# Calculated minimum optical phonon frequency, elastic constant C12 and elastic constant C13 for crystals that contain silicon

For 18 crystals that contain silicon, the minimum optical phonon frequency, elastic constant C12 and elastic constant C13 were computed at the PET-OMat-S level with UPET. The table gives the results.

| crystal | structure | min. optical phonon at Γ (cm⁻¹) | C12 (GPa) | C13 (GPa) |
|---|---|---|---|---|
| LiAgSi2B2 | P-3m1 | −66.87 | 119.70 | 16.2 |
| Si5Sn3C4 | P3m1 | 14.47 | 60.67 | 46.6 |
| Si7Pb3 | I-4m2 | 17.55 | 30.69 | 46.2 |
| CrAg6SiO8 | R3 | 29.52 | 35.54 | 48.1 |
| Si2Sn3C3 | P3m1 | 30.05 | 56.18 | 15.8 |
| Ni5Pd3Si2Ge2 | P3m1 | 49.27 | 179.38 | 115.2 |
| TiVSi | R3m | 60.20 | 140.14 | 103.9 |
| Si2SnC3 | P6_3mc | 72.36 | 83.64 | 64.7 |
| CoNi7Si4 | P-3m1 | 78.92 | 222.58 | 116.5 |
| Ru4SiSn3 | R3 | 92.00 | 120.87 | 96.2 |
| FeCoSi4 | R-3m | 100.09 | 89.52 | 77.5 |
| EuGaNi2Si | I4mm | 101.32 | 45.76 | 84.1 |
| TaWSiC | R3m | 127.41 | 143.90 | 203.7 |
| TaCoNiSi2 | I-4m2 | 128.85 | 166.22 | 149.4 |
| CoNi3Si2 | P-3m1 | 137.96 | 223.28 | 111.1 |
| Si5GeSnC5 | P3 | 139.16 | 75.58 | 38.2 |
| NbSiCN | R3m | 151.89 | 349.26 | 129.6 |
| TiCoNiSi2 | I-4m2 | 172.36 | 138.01 | 129.5 |

No crystal in the table exceeds the elastic constant C13 of TaWSiC, and none falls below that of Si2Sn3C3. In most pairs of crystals, the one with the higher elastic constant C13 also has the higher elastic constant C12. An exception appears between EuGaNi2Si (elastic constant C13 84.1 GPa, elastic constant C12 45.76 GPa) and LiAgSi2B2 (elastic constant C13 16.2 GPa, elastic constant C12 119.70 GPa). The elastic constant C13 is higher for EuGaNi2Si, but its elastic constant C12 is lower. A similar elastic constant C13 does not guarantee a similar elastic constant C12. NbSiCN and TiCoNiSi2 have elastic constants C13 of 129.6 GPa and 129.5 GPa but elastic constants C12 of 349.26 GPa and 138.01 GPa. The phonon table lists imaginary frequencies as negative values. Any such value shows that the structure in its present form is not stable.